### Table of estimated Vickers hardness, minimum optical phonon frequency and elastic constant C11 for crystals that contain arsenic

The table below lists estimated Vickers hardness, minimum optical phonon frequency and elastic constant C11 for 14 crystals that contain arsenic. All values were calculated with PET-OMat-S in UPET.

<table>
<tr><th>crystal</th><th>estimated Vickers hardness (GPa)</th><th>min. optical phonon at Γ (cm⁻¹)</th><th>C11 (GPa)</th></tr>
<tr><td>B5Sb3As2 (R3m)</td><td>13.40</td><td>69</td><td>229</td></tr>
<tr><td>Ga2InAs2P (I-4m2)</td><td>5.09</td><td>56</td><td>110</td></tr>
<tr><td>Al6AsP5 (P3m1)</td><td>6.82</td><td>56</td><td>145</td></tr>
<tr><td>GaB2Sb2As (P3m1)</td><td>5.24</td><td>55</td><td>114</td></tr>
<tr><td>Al5As4P (R3m)</td><td>6.18</td><td>53</td><td>132</td></tr>
<tr><td>Al4SbAs3 (P3m1)</td><td>5.19</td><td>46</td><td>107</td></tr>
<tr><td>Ga5As4P (R3m)</td><td>6.01</td><td>43</td><td>123</td></tr>
<tr><td>In5SbAs4 (I-4m2)</td><td>3.55</td><td>37</td><td>81</td></tr>
<tr><td>In5As4P (R3m)</td><td>4.05</td><td>32</td><td>91</td></tr>
<tr><td>AlIn5As3P3 (P3m1)</td><td>4.50</td><td>31</td><td>101</td></tr>
<tr><td>In6Sb5As (P-4m2)</td><td>2.74</td><td>29</td><td>69</td></tr>
<tr><td>Ga6BSb4As3 (R3m)</td><td>5.08</td><td>29</td><td>100</td></tr>
<tr><td>Al4Sb3As (R3m)</td><td>4.48</td><td>28</td><td>96</td></tr>
<tr><td>AlGa6Sb4As3 (R3m)</td><td>4.57</td><td>27</td><td>94</td></tr>
</table>

The estimated Vickers hardness of B5Sb3As2 is the highest here, 13.40 GPa. The estimated Vickers hardness of In6Sb5As is the lowest, 2.74 GPa. Crystals with a higher estimated Vickers hardness mostly have a higher elastic constant C11 as well. It is a tendency, not a strict rule. Al4SbAs3 is one case that doesn't fit. Its estimated Vickers hardness of 5.19 GPa is higher than the 5.09 GPa of Ga2InAs2P. Its elastic constant C11 of 107 GPa is lower than the 110 GPa of Ga2InAs2P. The 3 crystals that contain boron have a mean estimated Vickers hardness of 7.91 GPa. The others average 4.83 GPa.